Calculations with revPBE in FLEUR gave the band gaps of the 11 crystals that contain sulfur in this table. A separate method, rev-vdW-DF2, was used to relax the structures first. The mean atomic mass is not a calculated result. It follows from the formula.

```
crystal    structure  mean atomic mass (u)  band gap (eV)
HgPbS2          Amm2                117.98          0.000
Hf2TeSeS2       P3m1                104.61          0.000
CdPbS2            Cm                 95.93          0.000
W2SeS3         P-3m1                 90.47          0.852
W2SeS3          P3m1                 90.47          0.985
WS2         P6_3/mmc                 82.65          1.030
Ge4Te2SeS         Pm                 82.09          0.281
Mo2TeSeS2       P3m1                 77.10          0.402
Sn3Se2S4        P3m1                 71.37          0.838
ReMoS4         P-6m2                 68.40          0.000
MoSn2S6          R-3                 58.41          0.000
```

WS2 and Ge4Te2SeS nearly match in mean atomic mass (82.65 u, 82.09 u). In band gap they clearly do not (1.030 eV, 0.281 eV). In this table, mean atomic mass and band gap show no clear relation. Split the table: 3 crystals contain tungsten, with a mean band gap of 0.956 eV. The others average 0.190 eV.